Below are density, lattice parameter a, degree of spin polarisation near the Fermi level and net spin moment per atom of 14 crystals of space group P-4m2, all computed with PBEsol using Quantum ESPRESSO 7.5.

```
crystal,density (g/cm³),a (Å),degree of spin polarisation (%),net moment per atom (μB)
Li2CrSe2,3.644,4.132,100,0.8
HfVS4,5.521,4.197,86,0.2
NbVO4,5.861,3.419,86,0.3
Co4Ni3Cu,9.401,3.485,72,1.0
Y2V2S3O3,4.385,3.679,68,0.4
MnCoNi3Pt3,14.440,3.680,55,1.1
Co3Cu3Sb2,9.728,3.736,49,0.4
MnCo4Ni3,9.121,3.506,38,1.4
Mn2TeSe,4.812,4.258,36,2.4
MnAl2ReSn2,8.251,4.194,31,0.4
MnFeCo3Ni3,9.044,3.511,10,1.4
Y2Ti2S3O3,4.189,3.669,10,0.1
Fe3Co3Pb2C2,11.513,3.832,9,0.2
VFeN2,5.696,3.056,1,0.2
```

- No clear link between the density and the degree of spin polarisation near the Fermi level appears here.
- Mean degree of spin polarisation near the Fermi level: 7 % for the 3 crystals that contain iron, 57 % for the others.
- The degree of spin polarisation near the Fermi level spans from 1 % for VFeN2 to 100 % for Li2CrSe2.